The table lists the calculated volume per atom and Fermi velocity of 12 crystals of space group I4/mmm, obtained with RPBE in SIESTA.

| crystal | volume per atom (Å³) | mean Fermi velocity (×10⁵ m/s) |
|---|---|---|
| Zr2Ag | 22.064 | 4.02 |
| Zr2Au | 21.770 | 4.13 |
| SrN2 | 16.291 | 4.64 |
| Al3W | 15.332 | 3.77 |
| TiTaAl2 | 16.688 | 4.29 |
| MgN2 | 10.536 | 3.90 |
| CaN2 | 13.614 | 5.04 |
| Zr2Cu | 19.968 | 3.92 |
| TiAl2W | 15.885 | 4.17 |
| Al2Ni | 13.595 | 7.91 |
| LiHf2 | 21.539 | 3.85 |
| TaAl3 | 16.027 | 3.45 |

Zr2Ag has the largest volume per atom in the table, at 22.064 Å³, and MgN2 the smallest, at 10.536 Å³. Fermi velocity and volume per atom are not clearly related in these crystals. Crystals that contain zirconium, 3 in number, average a volume per atom of 21.267 Å³, the others 15.501 Å³. The Fermi velocity of Zr2Au (4.13 ×10⁵ m/s) is close to that of TiAl2W (4.17 ×10⁵ m/s), while the volume per atom is 21.770 Å³ and 15.885 Å³ respectively. In the series Zr2Cu 19.968 Å³, Zr2Ag 22.064 Å³, Zr2Au 21.770 Å³, where one element moves down a group of the periodic table, the volume per atom does not change in one direction throughout.